# Calculated minimum direct gaps of crystals that contain aluminium

The minimum direct gaps in this table belong to 11 crystals that contain aluminium and result from calculations with r2SCAN+D3(BJ) in VASP 6.6.1. All calculations use geometries relaxed beforehand with LDA. The formula alone fixes the mean atomic mass, so this column does not come from the calculations.

| crystal | structure | mean atomic mass (u) | minimum direct gap (eV) |
|---|---|---|---|
| Ga3AlN4 | Cm | 36.52 | 3.06 |
| Al3GaAsP3 | R3m | 39.81 | 2.24 |
| AlGa3P4 | Cm | 45.01 | 1.91 |
| AlIn6P7 | I-4m2 | 66.62 | 1.53 |
| Ga3AlAs4 | Cm | 66.98 | 1.23 |
| AlGa3SbP3 | Pmm2 | 56.35 | 1.12 |
| AlGa3SbAs3 | Pmm2 | 72.83 | 0.98 |
| AlIn6As7 | I-4m2 | 88.60 | 0.56 |
| AlGa3Sb4 | Cm | 90.40 | 0.55 |
| AlIn6Sb7 | I-4m2 | 112.02 | 0.54 |
| AlIn6N7 | I-4m2 | 58.14 | 0.34 |

As the mean atomic mass rises, the minimum direct gap tends to fall. AlGa3SbAs3 and AlIn6N7 go against the tendency. The mean atomic mass of AlGa3SbAs3 is higher (72.83 u, compared with 58.14 u), and still its minimum direct gap is larger: 0.98 eV compared with 0.34 eV.

These calculations do not tell us whether all of these crystals can be made. Some of them exist only on paper.